### Calculated surface energy, work function and mean nearest-neighbour distance of films that contain lithium

The values below are calculated, not measured. They give the surface energy, work function and mean nearest-neighbour distance of 6 films that contain lithium, from PBE runs in Quantum ESPRESSO 7.5.

| crystal | crystal structure | film | surface energy (J/m²) | work function (eV) | mean nearest-neighbour distance (Å) |
|---|---|---|---|---|---|
| Li2NiAuO4(100) | I-4m2 | 4.3 Å | 0.38 | 5.3 | 1.9368 |
| LiCoO2(11-20) | R-3m | 4.3 Å | 2.07 | 4.4 | 1.8857 |
| LiFeAs(100) | P4/nmm | 5.7 Å | 1.10 | 4.0 | 2.4213 |
| LiSn(110) | P2/m | 10.8 Å | 0.43 | 3.8 | 2.9715 |
| Li2AlPd(110) | F-43m | 10.8 Å | 0.95 | 3.8 | 2.5647 |
| Li2CuGe(110) | F-43m | 4.2 Å | 0.71 | 3.2 | 2.4476 |

Crystals with a larger mean nearest-neighbour distance mostly have a smaller work function. There are exceptions. Li2CuGe(110) and LiSn(110) are a counterexample. With 2.9715 Å against 2.4476 Å, LiSn(110) has the larger mean nearest-neighbour distance. But its work function is larger: 3.8 eV, against 3.2 eV for Li2CuGe(110).